# Computed volume per atom and density for crystals that contain iridium

The table below lists volume per atom and density for 8 crystals that contain iridium, calculated with PBEsol in VASP.

| crystal | structure | volume per atom (Å³) | density (g/cm³) |
|---|---|---|---|
| Cu3IrN | Pm-3m | 11.1 | 11.890 |
| AlCuIr | Fmmm | 13.6 | 11.507 |
| Ni3IrSi8 | Cmmm | 13.6 | 6.032 |
| Ti4FeCoIr2 | R-3m | 13.8 | 10.421 |
| Ti2CuIr | P4/mmm | 14.2 | 10.251 |
| TiNbIr6 | P-6m2 | 14.4 | 18.669 |
| Dy2NiIr | Heusler | 18.6 | 12.866 |
| Ir3Se8 | R-3 | 19.2 | 9.503 |

The density of TiNbIr6 is the highest in the set (18.669 g/cm³), and that of Ni3IrSi8 is the lowest (6.032 g/cm³). Sorted by density, the volume per atom values are scattered without a clear pattern. The density follows from two numbers: the mean atomic mass and the volume per atom. Their ratio, in u per Å³, times 1.6605 gives g/cm³.